Density, volume per atom, formation energy and band gap for a set of crystals that contain tellurium

All density, volume per atom, formation energy and band gap values in the following table come from optPBE-vdW calculations in VASP 6.6.1. The table covers 10 crystals that contain tellurium.

```
crystal      structure  density (g/cm³)  volume per atom (Å³)  formation energy (eV/atom)  band gap (eV)
Mg5CdTe6          P31m             3.97                  34.8                     -0.8555            2.0
Mg4BeCdTe6          Cm             4.17                  32.7                     -0.7461            2.1
In2TeS2         I4_1md             4.28                  32.7                     -0.5428            1.4
Mg3Be2CdTe6         Cm             4.38                  30.6                     -0.6278            2.0
MgBe4CdTe6          P3             4.83                  26.9                     -0.4377            2.2
Be5CdTe6          P31m             5.12                  25.0                     -0.3839            2.0
ZnCdTe2           P3m1             5.41                  33.2                     -0.4280            0.5
Sb2TeSe2           R3m             5.77                  30.4                     -0.2338            0.4
ZnAu2GeTe4         I-4             6.88                  31.4                     -0.1105            0.0
HfMoTe2S2        P-6m2             7.03                  23.4                     -0.6467            0.0
```

A larger band gap tends to come with a lower density here, although the pattern is not strict. Among the exceptions I count MgBe4CdTe6 and Mg5CdTe6. Here the crystal with the larger band gap, MgBe4CdTe6 (2.2 eV against 2.0 eV), has the higher density (4.83 g/cm³ against 3.97 g/cm³).

Be5CdTe6 and In2TeS2 likewise go against the trend. I get 2.0 eV and 1.4 eV for the band gap of Be5CdTe6 and In2TeS2, so Be5CdTe6 has the larger band gap. Its density, however, is higher: 5.12 g/cm³ for Be5CdTe6 and 4.28 g/cm³ for In2TeS2. A mean band gap of 2.1 eV holds for the 4 crystals that contain beryllium, and one of 0.7 eV for all others.